We calculated the outward shift of the neighbours, defect formation energy and maximum shift of a host atom for 12 tungsten vacancies using MACE-MPA-0 in MACE, and the results are gathered in the table.

| crystal | crystal structure | defect | mean outward shift of neighbours (Å) | defect formation energy (eV) | max. shift of a host atom (Å) |
|---|---|---|---|---|---|
| Hf3W3C5 | Cm | W vacancy (site 2 of 2), cell of 32 atoms | 0.0 | 3.292 | 0.1 |
| WMo | Imma | W vacancy, cell of 35 atoms | 0.0 | 3.115 | 0.0 |
| W2MoSi6 | C222 | W vacancy, cell of 35 atoms | -0.1 | 2.257 | 0.1 |
| Ta2WC3 | Cmcm | W vacancy, cell of 23 atoms | 0.0 | 1.773 | 0.1 |
| TaNbW2C4 | P3m1 | W vacancy (site 1 of 2), cell of 31 atoms | 0.0 | 2.595 | 0.3 |
| TaW | Cmmm | W vacancy, cell of 31 atoms | 0.0 | 3.739 | 0.0 |
| TiW | CsCl type | W vacancy, cell of 31 atoms | 0.0 | 1.869 | 0.1 |
| Nb2W3 | Fmmm | W vacancy (14-fold site), cell of 34 atoms | 0.0 | 3.777 | 0.0 |
| WMo3N2 | Pmm2 | W vacancy (site 1 of 2), cell of 23 atoms | 0.0 | 0.928 | 0.2 |
| W3MoSi7Ge | Cm | W vacancy (site 1 of 3), cell of 35 atoms | 0.0 | 2.607 | 0.1 |
| Nb2WCN2 | Amm2 | W vacancy, cell of 29 atoms | 0.1 | 0.281 | 0.1 |
| W3MoSi8 | P2/m | W vacancy (site 2 of 2), cell of 23 atoms | 0.0 | 2.982 | 0.1 |

By and large, the defect formation energy and the maximum shift of a host atom move in opposite directions here: where the defect formation energy is higher, the maximum shift of a host atom is usually smaller. The trend does not hold for the W vacancy in TaNbW2C4 compared with the W vacancy in Nb2WCN2. Although the W vacancy in TaNbW2C4 has the higher defect formation energy, 2.595 eV against 0.281 eV, its maximum shift of a host atom of 0.3 Å is larger than the 0.1 Å of the W vacancy in Nb2WCN2. At 3.777 eV, the W vacancy in Nb2W3 tops the table in defect formation energy, while the W vacancy in Nb2WCN2 sits at the bottom with 0.281 eV.

These are neutral defects. Any atom added or removed is taken from or given to the pure element.